**Calculated effective hole mass, effective electron mass and band gap for crystals of four elements**

We calculated the effective hole mass, effective electron mass and band gap of 6 crystals of four elements with WC. The runs were done in GPAW 26.7.0. The table below collects the results. The crystal structures were relaxed beforehand with r2SCAN. We list the mean atomic mass for reference. It derives from the formula, not from the calculations.

```
crystal      structure  hole mass (mₑ)  electron mass (mₑ)  mean atomic mass (u)  band gap (eV)
Al3GaSb2As2         Pm            0.15                 0.1                    68            0.3
Pb2CBr2O3       P4/mbm            0.90                 0.5                    79            2.6
SiGeSn2O8         C2/m            1.37                 0.2                    39            1.5
Bi2Se2ICl       Pmn2_1            1.56                 0.5                   123            1.4
Bi4Se4ICl3          Pm            1.74                 0.4                   115            1.4
Y2CuAgO4         P-6m2            4.61                 0.8                    52            2.2
```

Pb2CBr2O3 has the largest band gap in the table, at 2.6 eV. Al3GaSb2As2 has the smallest, at 0.3 eV. A larger effective electron mass usually goes with a larger band gap in this set. Bi2Se2ICl and SiGeSn2O8 run against this trend. Bi2Se2ICl has the larger effective electron mass (0.5 mₑ against 0.2 mₑ). Yet its band gap is smaller (1.4 eV against 1.5 eV). For the 3 crystals that contain oxygen, the band gap averages 2.1 eV. For the others, it averages 1.0 eV. Some of these crystals exist only on paper. The calculations do not show which of them can be made.